For 10 crystals of space group P3m1 that contain carbon, the band gaps have been calculated with r2SCAN, using VASP 6.6.1. The results are collected in the table below. The structures used here were relaxed beforehand with PBE. Unlike the other columns, the mean atomic mass was not calculated but derived from the formula.

```
crystal     band gap (eV)  mean atomic mass (u)
Si4GeC5               1.8                  24.5
Si4SnC5               1.2                  29.1
Si3Sn2C5              1.0                  38.2
ZrSiC2                0.9                  35.8
Si4PbC5               0.4                  38.0
Si4Ge3C               0.0                  42.8
HfV2SiC2              0.0                  55.4
TaSiC2                0.0                  58.3
HfMo2SiC2             0.0                  70.4
Si5Ge2SnC4            0.0                  37.7
```

The table shows a tendency for the band gap to decrease as the mean atomic mass increases, though not without exceptions. The comparison of Si3Sn2C5 with Si5Ge2SnC4 runs against this tendency. Although the mean atomic mass of Si3Sn2C5 is higher, at 38.2 u compared with 37.7 u, its band gap of 1.0 eV is larger than the 0.0 eV of Si5Ge2SnC4. An almost identical mean atomic mass, 38.2 u for Si3Sn2C5 and 37.7 u for Si5Ge2SnC4, does not lead to a similar band gap. The values are 1.0 eV and 0.0 eV.